### Calculated density of states near the Fermi level, degree of spin polarisation near the Fermi level and net spin moment per atom of crystals of two elements

This section reports density of states near the Fermi level, degree of spin polarisation near the Fermi level and net spin moment per atom of 7 crystals of two elements, computed with PBEsol in ABINIT 10.8.3. The mean atomic mass is not a calculated quantity. It follows directly from the chemical formula.

| crystal | structure | DOS within 0.2 eV of the Fermi level (states/eV per atom) | mean atomic mass (u) | degree of spin polarisation (%) | net moment per atom (μB) |
|---|---|---|---|---|---|
| CoRh | Pm | 1.400 | 80.92 | 12.08 | 0.99 |
| VPt3 | I4/mmm | 0.935 | 159.05 | 25.84 | 0.11 |
| CeMg2 | cubic Laves | 2.863 | 62.91 | 65.84 | 0.35 |
| MnN | wurtzite | 0.789 | 34.47 | 39.16 | 0.65 |
| CoCu | R-3m | 0.979 | 61.24 | 65.00 | 0.80 |
| CoCu | CsCl type | 0.838 | 61.24 | 69.76 | 0.73 |
| AlFe3 | Fm-3m | 0.885 | 48.63 | 39.43 | 1.47 |

There is a tendency for the mean atomic mass to be higher in crystals whose density of states near the Fermi level is higher, with some exceptions. A counterexample is CeMg2 against VPt3: its density of states near the Fermi level is higher (2.863 states/eV per atom against 0.935 states/eV per atom), but its mean atomic mass of 62.91 u is lower than the 159.05 u of VPt3. Of the crystals listed, CeMg2 has the highest density of states near the Fermi level, at 2.863 states/eV per atom, and MnN the lowest, at 0.789 states/eV per atom.